For 10 crystals that contain tantalum, the formation energy and volume per atom given below were obtained from PBEsol calculations performed with VASP 6.6.1. The mean atomic mass listed in the table follows from the composition and requires no calculation.

| crystal | formation energy (eV/atom) | mean atomic mass (u) | volume per atom (Å³) |
|---|---|---|---|
| Ba4TaNbRu2O12 (I4/mmm) | -2.557 | 60.87 | 13.091 |
| LaTaPb2O6 (C2/m) | -2.384 | 83.03 | 15.257 |
| TaAl2Ni (I-4m2) | -0.214 | 73.40 | 14.391 |
| TaPbTe3 (P6_3/mmc) | -0.084 | 154.19 | 28.899 |
| TaNbW2S2O6 (Cm) | -1.785 | 66.80 | 12.979 |
| TaNb5 (P-3m1) | -0.005 | 107.58 | 17.495 |
| Ta5NbCo2S12 (P321) | -1.105 | 75.01 | 15.991 |
| Ti3Ta3Si2C4 (P3m1) | -0.784 | 65.89 | 12.212 |
| Ti2TaPtSi4 (Pmmm) | -0.493 | 73.01 | 14.502 |
| LiTaSe2 (P6_3/mmc) | -1.053 | 86.46 | 17.561 |

Crystals with a higher mean atomic mass tend to have a larger volume per atom as well. One departure from the trend involves LaTaPb2O6 and Ta5NbCo2S12: LaTaPb2O6 has the higher mean atomic mass of the two (83.03 u versus 75.01 u) but the smaller volume per atom (15.257 Å³ versus 15.991 Å³). The largest volume per atom in the table is that of TaPbTe3, at 28.899 Å³, whereas Ti3Ta3Si2C4, at 12.212 Å³, has the smallest.